This table gives calculated values of Fermi velocity and density of states near the Fermi level for 8 crystals that contain palladium. The calculations were done with AM05 in VASP 6.6.1. The crystal structures used here had already been relaxed with PBEsol, which is a different method. Bear in mind that the mean atomic mass needs no calculation of this kind, since it comes straight from the formula.

| crystal | mean atomic mass (u) | mean Fermi velocity (×10⁵ m/s) | DOS within 0.2 eV of the Fermi level (states/eV per atom) |
|---|---|---|---|
| PdPt3 (Cmmm) | 173 | 3.280 | 1.82 |
| Mn2PdPt (F-43m) | 103 | 2.989 | 1.11 |
| PdPtSiGe (P4mm) | 101 | 8.055 | 0.18 |
| PdSe (NiAs type) | 93 | 4.856 | 0.46 |
| CoPd (CsCl type) | 83 | 2.345 | 1.67 |
| FeCoNiPd (P2/m) | 70 | 3.140 | 0.95 |
| NiPdSiGe (Pmm2) | 66 | 6.481 | 0.29 |
| SrPdO2 (P4/mmm) | 57 | 2.544 | 0.53 |

There is a tendency here: the higher the Fermi velocity, the lower the density of states near the Fermi level. It does not hold for every pair. Compared with SrPdO2, PdPt3 has the higher Fermi velocity (3.280 ×10⁵ m/s against 2.544 ×10⁵ m/s), yet its density of states near the Fermi level of 1.82 states/eV per atom is higher than the 0.53 states/eV per atom of SrPdO2. Of the crystals in the table, PdPtSiGe has the highest Fermi velocity, at 8.055 ×10⁵ m/s, and CoPd has the lowest, at 2.345 ×10⁵ m/s.